## Crystals of space group P3m1 and their elastic constant C44 and estimated Vickers hardness

PBEsol calculations performed in VASP provide the elastic constant C44 and estimated Vickers hardness of the 15 crystals of space group P3m1 collected here. Unlike the other columns, the mean atomic mass is determined by the formula alone and was not calculated.

```
crystal      C44 (GPa)  mean atomic mass (u)  estimated Vickers hardness (GPa)
Al2BP3            46.1                 26.28                               8.3
Al6Sb3As2P        28.9                 59.00                               5.0
Al4AsP3           34.4                 34.47                               6.4
GaIn2As3          26.6                 87.35                               4.5
AlBN2            118.6                 16.45                              21.4
AlInP2            30.2                 50.94                               5.6
Al3AsP2           38.3                 36.30                               6.6
Al3Sb2As          27.5                 66.56                               4.7
In3SbAs2          21.0                102.68                               3.5
SiGe2Sn3          26.1                 88.25                               4.1
Al4As3P           32.0                 45.46                               5.9
Al3Ga2InSb6       21.7                 88.81                               4.0
AlGa3P4           40.3                 45.01                               7.5
AlGa2As3          36.9                 65.20                               6.3
GaAlN2            97.6                 31.18                              17.1
```

A higher elastic constant C44 is, for most entries, accompanied by a higher estimated Vickers hardness. Compared with Al4AsP3, AlGa2As3 combines a higher elastic constant C44 (36.9 GPa versus 34.4 GPa) with a lower estimated Vickers hardness (6.3 GPa versus 6.4 GPa), contrary to the tendency stated above. No crystal in the table exceeds the estimated Vickers hardness of AlBN2 (21.4 GPa), and none falls below that of In3SbAs2 (3.5 GPa).